Using the unnamed code at the rVV10 level, the density, band gap and transverse speed of sound were worked out for 6 crystals that contain arsenic, as the table shows.

| crystal | density (g/cm³) | band gap (eV) | transverse speed of sound (km/s) |
|---|---|---|---|
| PbAs2Te2S2 (R-3m) | 5.95 | 0.360 | 1.984 |
| As4Te4SeS (P2/m) | 5.59 | 0.356 | 2.001 |
| BiSbAs2O8 (Pm) | 5.58 | 3.064 | 2.178 |
| ZnGa2SiAs4 (I-42m) | 4.74 | 0.227 | 2.898 |
| ZnAlGaSiAs4 (I-4) | 4.37 | 0.657 | 3.024 |
| ZnAl2SiAs4 (I-42m) | 4.00 | 1.035 | 3.163 |

Ranked by density, the crystals stood in exactly the opposite sequence to their ranking by transverse speed of sound. The mean transverse speed of sound was 3.028 km/s for the 3 crystals that contain zinc and 2.054 km/s for the remainder.

Whether every one of these crystals could be made was not something the calculations could answer. Some were known only on paper.